This table covers 12 point defects in crystals that contain nitrogen. It gives their gap between filled and empty levels and maximum atomic spin moment, calculated with PBE. The program was Quantum ESPRESSO.

```
crystal     crystal structure                                                                defect  gap between filled and empty levels (eV)  max. spin moment of an atom (μB)
Sc6AlInN8                P2/m                            Sc vacancy (site 1 of 4), cell of 31 atoms                                     0.000                              0.09
YSc2Al2N5                C2/m                                          Sc vacancy, cell of 29 atoms                                     0.000                              0.12
NaNO3                     R32                                            Si-doped, cell of 45 atoms                                     0.000                              0.13
Al2Ga3InN6               P3m1                                             C-doped, cell of 36 atoms                                     0.000                              0.33
Al5GaN6                  P31m                                             C-doped, cell of 36 atoms                                     0.094                              0.34
YScGa4N6                   Cm                                                               5.56% C                                     0.556                              0.38
Y2GaInN4                P-42m                                          In vacancy, cell of 31 atoms                                     0.045                              0.42
MgSnN2                   P3m1  Mg vacancy, −2% biaxial strain in the (0001) plane, cell of 35 atoms                                     0.000                              0.44
AlGa5N6                    Cm                            Ga vacancy (site 4 of 5), cell of 35 atoms                                     0.154                              0.45
Si2GeN4                 I-42d                                          Si vacancy, cell of 27 atoms                                     0.000                              0.46
Ga5InN6                    Pm                            Ga vacancy (site 2 of 5), cell of 23 atoms                                     0.050                              0.53
Ga2InN3                P6_3mc                                          In vacancy, cell of 35 atoms                                     0.000                              0.53
```

No consistent relation between the maximum atomic spin moment and the gap between filled and empty levels appears in this set. Of the crystals listed, 3 contain scandium. Mean maximum atomic spin moment: 0.20 μB. Mean for the remainder: 0.40 μB.